### Change in volume per atom and distance to the site's neighbours across a set of point defects in crystals that contain hafnium

Below, change in volume per atom and distance to the site's neighbours for 13 point defects in crystals that contain hafnium. All of it was calculated in the unnamed code at the r2SCAN+D3(BJ) level.

| crystal | crystal structure | defect | change in volume (%) | mean distance to neighbours (Å) |
|---|---|---|---|---|
| HfO2 | Pca2_1 | 25% Y | 5.3 | 2.29 |
| BaHfN2 | P4/nmm | Ge-doped, cell of 32 atoms | 4.3 | 2.55 |
| HfSn3S8 | Cm | Bi-doped, cell of 24 atoms | 1.5 | 2.69 |
| ZrHfTiS6 | P3m1 | Sb-doped, cell of 36 atoms | 1.1 | 2.83 |
| ZrHfO4 | P-4m2 | 12.5% Y | 1.1 | 2.25 |
| HfS2 | CdI2 type | Se-doped, cell of 27 atoms | 0.8 | 2.66 |
| ZrHf2Se4S2 | Cm | Br-doped, cell of 27 atoms | 0.5 | 2.82 |
| ZrHf3Nb4N8 | P-6m2 | O-doped, cell of 32 atoms | 0.2 | 2.27 |
| ZrHf2S6 | P-3m1 | As-doped, cell of 36 atoms | -0.3 | 2.70 |
| Hf2TeSeS2 | P3m1 | 25% Sc | -0.3 | 2.46 |
| ZrHf3S8 | C2/m | 6.25% As | -0.4 | 2.67 |
| Hf2SeS3 | P3m1 | P-doped, cell of 24 atoms | -1.0 | 2.53 |
| Hf2TeSe2S | P3m1 | 25% Br | -1.2 | 2.77 |

Plot change in volume per atom against distance to the site's neighbours for this set and you get a scatter without an obvious trend.